Crystals that contain antimony: calculated volume per atom, Fermi velocity and density

We computed the volume per atom, Fermi velocity and density of 10 crystals that contain antimony with optB88-vdW in VASP. The values are listed below. No calculation is needed for the mean atomic mass, which follows from the formula.

\begin{tabular}{lrrrrr}
\hline
crystal & structure & volume per atom (Å³) & mean Fermi velocity (×10⁵ m/s) & mean atomic mass (u) & density (g/cm³) \\
\hline
SnSbBr & P3m1 & 32.73 & 3.7 & 106.79 & 5.4 \\
AuSb2 & fluorite & 27.29 & 11.2 & 146.83 & 8.9 \\
ScGaSb2 & R-3m & 25.45 & 5.6 & 89.55 & 5.8 \\
NbSbCl & P3m1 & 22.76 & 4.0 & 83.37 & 6.1 \\
PtSb & NiAs type & 21.66 & 7.9 & 158.42 & 12.1 \\
PdSb & NiAs type & 21.24 & 8.1 & 114.09 & 8.9 \\
Ga2SbN & P3m1 & 19.86 & 4.7 & 68.80 & 5.8 \\
NiSb & NiAs type & 17.75 & 6.3 & 90.23 & 8.4 \\
NiCu2Sb & Heusler & 14.55 & 6.0 & 76.89 & 8.8 \\
BSbN2 & P-6m2 & 12.54 & 4.6 & 40.15 & 5.3 \\
\hline
\end{tabular}

Looking down the table, one sees that the Fermi velocity mostly follows the density: crystals with a higher density usually have a higher Fermi velocity. The trend does not hold for NbSbCl and ScGaSb2. Although NbSbCl has the higher density of the two (6.1 g/cm³ against 5.8 g/cm³), its Fermi velocity is lower than that of ScGaSb2 (4.0 ×10⁵ m/s against 5.6 ×10⁵ m/s). The density hardly distinguishes AuSb2 (8.9 g/cm³) from NiCu2Sb (8.8 g/cm³), but the Fermi velocity does: 11.2 ×10⁵ m/s against 6.0 ×10⁵ m/s.